Crystals that contain tellurium and their density of states near the Fermi level, density and mean nearest-neighbour distance

For this table we took 15 crystals that contain tellurium and ran WC calculations in SIESTA to get their density of states near the Fermi level, density and mean nearest-neighbour distance. Unlike the other columns, the mean atomic mass needed no calculation, since the formula fixed it.

```
crystal    structure  DOS within 0.2 eV of the Fermi level (states/eV per atom)  density (g/cm³)  mean nearest-neighbour distance (Å)  mean atomic mass (u)
VTeF2         P4/mmm                                                      0.868              4.7                               2.0924                 54.13
Ge4TeSe2S       Pmm2                                                      0.009              5.4                               2.6874                 76.02
Zn3TeSe2       P-3m1                                                      0.212              6.8                               2.6654                 80.28
ZnSnTeC          R3m                                                      0.137              6.2                               2.2258                 80.93
BaNiTeS         Pmm2                                                      0.631              6.0                               2.6139                 88.92
Cu3Te2          P4mm                                                      0.397              7.8                               2.5953                 89.17
GaInTe3         C2/m                                                      0.205              6.1                               2.8041                113.47
AgInTe2          R3m                                                      0.184              5.8                               2.7663                119.47
GaGeBiTe4      I-4m2                                                      0.555              6.8                               2.9324                123.10
SbTe2I          Pmma                                                      0.314              6.0                               2.9298                125.97
ZrWTe8          P422                                                      0.290              7.3                               2.8755                129.59
Hg4TeSe3        Cmmm                                                      0.514              9.9                               2.8716                145.86
PtTe       NiAs type                                                      0.561             12.2                               2.8007                161.34
HgTe       NiAs type                                                      0.346             10.1                               2.9971                164.09
HgTe        P6_3/mmc                                                      0.463              8.2                               2.8409                164.09
```

As a tendency rather than a strict rule, the crystals with the higher mean atomic masses also had the larger mean nearest-neighbour distances. PtTe and GaGeBiTe4 were among the cases that broke the trend. With 161.34 u, PtTe had a mean atomic mass that was higher than the 123.10 u of GaGeBiTe4, and still its mean nearest-neighbour distance of 2.8007 Å was smaller than the 2.9324 Å of GaGeBiTe4. For mean nearest-neighbour distance, the range ran from 2.0924 Å for VTeF2 up to 2.9971 Å for HgTe (NiAs type).